**Effective hole mass, band gap and effective electron mass calculated for crystals of four elements**

For 8 crystals of four elements, we calculated the effective hole mass, band gap and effective electron mass with PW91, using PySCF. The results are collected in the table below. Relaxation of the crystal structures had been carried out earlier, with PBEsol.

| crystal | hole mass (mₑ) | band gap (eV) | electron mass (mₑ) |
|---|---|---|---|
| Tl2SnPbI6 (P4/mmm) | 0.046 | 0.476 | 0.090 |
| Cs2SnPbI6 (P4/mmm) | 0.061 | 0.610 | 0.109 |
| AlIn2SbP2 (Imm2) | 0.107 | 0.321 | 0.061 |
| CdSiCS (P3m1) | 0.467 | 0.682 | 0.308 |
| GePbSeS (Pmc2_1) | 0.479 | 0.757 | 0.230 |
| YAl2GaN4 (P-42m) | 1.541 | 1.858 | 0.238 |
| ScAl2GaO6 (R3) | 1.649 | 4.719 | 0.460 |
| ScAl2GaN4 (P-42m) | 2.326 | 3.001 | 0.308 |

- Crystals with a larger effective electron mass tend to have a larger band gap as well, although the trend is not strict.
- Compared with YAl2GaN4, CdSiCS has a larger effective electron mass (0.308 mₑ versus 0.238 mₑ) but a band gap that is smaller (0.682 eV versus 1.858 eV), contrary to the general tendency.
- Of all entries, ScAl2GaO6 shows the largest effective electron mass and AlIn2SbP2 the smallest, at 0.460 mₑ and 0.061 mₑ respectively.
- Averaged over the 3 crystals that contain gallium, the effective electron mass is 0.335 mₑ. For the remaining crystals, the average is 0.160 mₑ.

Calculations of this kind do not show whether all of these crystals can be made, and some of them exist only on paper.